## Table of net spin moments per atom for crystals of space group P4/nmm

We calculated the net spin moments per atom of 7 crystals of space group P4/nmm with LDA as implemented in VASP, and the values are collected in the table. These calculations were performed on structures previously relaxed with PBEsol. The mean atomic mass was not calculated but followed directly from the formula of each crystal.

```
crystal  net moment per atom (μB)  mean atomic mass (u)
LaMnAs                        0.3                 89.59
MnFeP                         0.0                 47.25
CoPdGe                        0.1                 79.33
LaFeBiO                       0.6                104.93
MnFeAs                        0.0                 61.90
MnFeSb                        0.0                 77.51
MnAuSb                        1.1                124.56
```

In most cases, a larger net spin moment per atom was accompanied by a higher mean atomic mass. Grouping the crystals showed that the 4 that contain iron had an average net spin moment per atom of 0.1 μB, while the remaining ones had an average of 0.5 μB.